For 7 crystals that contain hydrogen, I ran PBEsol calculations in GPAW 26.7.0 and collected the median optical transition energy and formation energy in the table below. The mean atomic mass column needs no calculation, since it is fixed by the formula.

```
crystal	mean atomic mass (u)	median optical transition energy (eV)	formation energy (eV/atom)
KNa3H4S4 (P1)	20	7.45	-0.71
Ca4H3F5 (P-43m)	22	9.52	-2.67
Ca4H7F (P-43m)	16	5.95	-1.00
KHS (Pmc2_1)	24	7.92	-0.76
CaHF (half-Heusler)	20	8.47	-2.25
NaHS (Pmc2_1)	19	7.43	-0.70
K3NaH4S4 (P1)	23	7.69	-0.74
```

There is a tendency for the mean atomic mass to be higher where the median optical transition energy is higher. Ca4H3F5 has a higher median optical transition energy than KHS (9.52 eV vs. 7.92 eV), yet the mean atomic mass of Ca4H3F5 is lower: 22 u vs. 24 u. Ca4H3F5 has the highest median optical transition energy in the table at 9.52 eV, and Ca4H7F the lowest median optical transition energy at 5.95 eV.